**Band gaps computed for a set of crystals that contain strontium**

Below are the calculated band gaps of 8 crystals that contain strontium. The calculations used r2SCAN+rVV10 as implemented in VASP 6.6.1. The calculations start from structures that had previously been relaxed with PBE. The mean atomic mass depends only on the formula of a crystal and is therefore not part of the calculated results.

| crystal | structure | mean atomic mass (u) | band gap (eV) |
|---|---|---|---|
| BaSrF4 | Fd-3m | 50.16 | 6.8 |
| Ba2SrHf3O9 | P-3m1 | 69.45 | 4.1 |
| SrZrO3 | P4mm | 45.37 | 3.9 |
| SrHf2SnO6 | P4/mmm | 65.93 | 3.3 |
| SrZr2SnO6 | P4/mmm | 48.48 | 3.2 |
| SrTi2SnO6 | P4/mmm | 39.81 | 1.8 |
| SrCu2PbSe4 | Ama2 | 92.22 | 0.0 |
| BaSrHfRuO6 | F-43m | 60.05 | 0.0 |

The series SrTi2SnO6 1.8 eV, SrZr2SnO6 3.2 eV, SrHf2SnO6 3.3 eV differs in a single element, taken from successive rows of one group, and its band gap grows with every step. No clear connection between mean atomic mass and band gap can be seen among these crystals.